### A survey of outward shift of the neighbours and defect formation energy in point defects in crystals that contain boron

The table below lists the calculated outward shift of the neighbours and defect formation energy of 10 point defects in crystals that contain boron. All values were obtained with SevenNet-0 in SevenNet.

| crystal | crystal structure | defect | mean outward shift of neighbours (Å) | defect formation energy (eV) |
|---|---|---|---|---|
| RuB2 | Pmmn | Ru vacancy, cell of 23 atoms | 0.00 | 1.75 |
| GaBP2 | R3m | P vacancy (next to 3 B and 1 Ga), +1% biaxial strain in the (0001) plane, cell of 27 atoms | 0.33 | 2.15 |
| TaB | rock salt | Ta vacancy, cell of 31 atoms | -0.12 | 6.40 |
| AlFe2B2 | Cmmm | Al-on-Fe antisite, cell of 25 atoms | 0.07 | 0.85 |
| AlB3P4 | P-43m | B vacancy, cell of 31 atoms | -0.03 | 1.03 |
| B13C2 | R-3m | B vacancy (next to 2 C), cell of 29 atoms | 0.15 | 1.05 |
| EuB6 | Pm-3m | Eu vacancy, cell of 27 atoms | 0.00 | 4.17 |
| WB | I4_1/amd | B vacancy, cell of 31 atoms | 0.01 | 0.59 |
| LiBC5 | Amm2 | B-on-C antisite (site 1 of 3), cell of 28 atoms | 0.06 | 0.01 |
| BN | wurtzite | N vacancy, cell of 35 atoms | 0.25 | 3.90 |

Of all the entries, the P vacancy in GaBP2 shows the largest outward shift of the neighbours and the Ta vacancy in TaB the smallest: 0.33 Å against -0.12 Å. No consistent connection between defect formation energy and outward shift of the neighbours can be read from these values. All defects are taken to be neutral. Their energies are given for atoms exchanged with the pure elements.